### Table of density of states near the Fermi level and Fermi velocity for crystals that contain molybdenum

The table lists the density of states near the Fermi level and Fermi velocity of 10 crystals that contain molybdenum, calculated with LDA in FLEUR MaX-R8.1. These calculations start from structures relaxed with PBEsol. The mean atomic mass is not a calculated result. It follows directly from the formula.

| crystal | structure | DOS within 0.2 eV of the Fermi level (states/eV per atom) | mean atomic mass (u) | mean Fermi velocity (×10⁵ m/s) |
|---|---|---|---|---|
| AgIrWMo | Pmm2 | 0.684 | 145 | 3.95 |
| RuMo2 | CdI2 type | 1.318 | 98 | 4.03 |
| MoS | NiAs type | 0.925 | 64 | 4.41 |
| TiNbMo2 | C2/m | 1.088 | 83 | 4.59 |
| NiMo3 | Cu3Au type | 0.802 | 87 | 5.44 |
| PtMo | WC type | 0.752 | 146 | 5.72 |
| NbMoN2 | P-3m1 | 0.385 | 54 | 6.09 |
| ZrMoC2 | P4/mmm | 0.418 | 53 | 6.33 |
| TaNbMo2 | C2/m | 0.647 | 116 | 6.76 |
| NbMo | CsCl type | 0.581 | 94 | 8.60 |

Of all entries, RuMo2 has the highest density of states near the Fermi level (1.318 states/eV per atom) and NbMoN2 the lowest density of states near the Fermi level (0.385 states/eV per atom). Compared pair by pair, the crystal whose density of states near the Fermi level is higher usually has the lower Fermi velocity. The tendency does not hold for TiNbMo2 and AgIrWMo. Although TiNbMo2 has a higher density of states near the Fermi level (1.088 states/eV per atom against 0.684 states/eV per atom), its Fermi velocity of 4.59 ×10⁵ m/s is higher than the 3.95 ×10⁵ m/s of AgIrWMo.